### Films that contain oxygen: net spin moment per atom and ionisation energy

Listed here are 10 films that contain oxygen with their net spin moment per atom and ionisation energy, all calculated with PBE using CP2K 2026.2.

```
crystal           crystal structure                     film  net moment per atom (μB)  ionisation energy (eV)
Li2CuO2(010)                   Immm                    7.4 Å                      0.20                     4.0
LiNiO2(100)                    C2/m                    4.8 Å                      0.25                     6.7
Zn2NiO3(110)                      –  10 Å, Ni at the surface                      0.33                     5.2
TiNiO3(10-11)                   R-3                    8.4 Å                      0.40                     5.9
La2AlFeO6(11-20)                R-3                   11.1 Å                      0.50                     5.0
NbCrO4(110)                  I4_1md                    7.0 Å                      0.50                     6.3
NbMnO4(100)                   I-4m2                    7.9 Å                      0.67                     5.9
CrO2(001)                         –    7 Å, O at the surface                      0.67                     6.5
MnO2(001)                      Pnma                    4.6 Å                      1.00                     6.7
MnZnSO(11-20)                  P3m1                    7.3 Å                      1.25                     4.7
```

Of the crystals listed, MnZnSO(11-20) has the largest net spin moment per atom (1.25 μB) and Li2CuO2(010) the smallest net spin moment per atom (0.20 μB). There is no evident connection here between ionisation energy and net spin moment per atom.